**Crystals of space group C2/m: bulk modulus, density and Poisson's ratio**

The following table holds 8 crystals of space group C2/m. For each of them the bulk modulus, density and Poisson's ratio were calculated with MACE-MPA-0, and the program used was MACE 0.3.16.

\begin{tabular}{lrrr}
\hline
crystal & bulk modulus (GPa) & density (g/cm³) & Poisson's ratio \\
\hline
MgAs2O6 & 51 & 3.848 & 0.21 \\
YAl5N6 & 221 & 4.445 & 0.24 \\
Y4AlN5 & 163 & 5.513 & 0.26 \\
TiNbSi4 & 161 & 4.789 & 0.26 \\
K2TlBi3S6 & 37 & 5.450 & 0.27 \\
Co3Pt2 & 234 & 14.392 & 0.31 \\
Hf5NbN6 & 278 & 12.789 & 0.31 \\
Zn2NiPt3 & 184 & 15.134 & 0.34 \\
\hline
\end{tabular}

The Poisson's ratio is highest for Zn2NiPt3, at 0.34, and lowest for MgAs2O6, at 0.21. In most of the table, the density grows with the Poisson's ratio, so that a higher Poisson's ratio tends to come with a higher density. K2TlBi3S6 and Y4AlN5 go against the tendency. Although the Poisson's ratio of K2TlBi3S6 is higher (0.27 versus 0.26), its density is lower than that of Y4AlN5 (5.450 g/cm³ versus 5.513 g/cm³).